**Screening of crystals of two elements by Young's modulus and volume per atom**

Here are 18 crystals of two elements with their Young's modulus and volume per atom. Every value was computed with PET-MAD-S 1.6, and the runs were done in UPET.

```
crystal           Young's modulus (GPa)  volume per atom (Å³)
BN (zinc blende)                    827                  5.86
WP (WC type)                        334                 14.52
YB6 (Pm-3m)                         239                  9.62
SbO2 (fluorite)                     228                 12.24
Ga2Ru (P4/mmm)                      182                 16.79
TiAs (rock salt)                    177                 17.35
Nb7Mo (Pm-3)                        131                 17.96
YAs (rock salt)                     128                 24.65
Al5Cu (P2/m)                        116                 15.00
Al4Cu3 (C2/m)                       102                 13.64
Ag3Au2 (R-3m)                        76                 17.55
ThBi (NiAs type)                     68                 35.40
AlS (Pnnm)                           56                 22.88
HgTe (rock salt)                     51                 28.41
CdAg (CsCl type)                     42                 18.77
Si5Pb3 (P3m1)                        38                 26.77
SiPb3 (P3m1)                         36                 35.71
TlBr (rock salt)                     14                 37.21
```

As a rule, though not without exceptions, a crystal with a larger volume per atom in this table has a lower Young's modulus. Compare TiAs with Al4Cu3: the volume per atom is larger for TiAs (17.35 Å³ against 13.64 Å³), while the Young's modulus is higher (177 GPa against 102 GPa). TlBr stands out with the largest volume per atom in the table (37.21 Å³), and BN has the smallest volume per atom (5.86 Å³).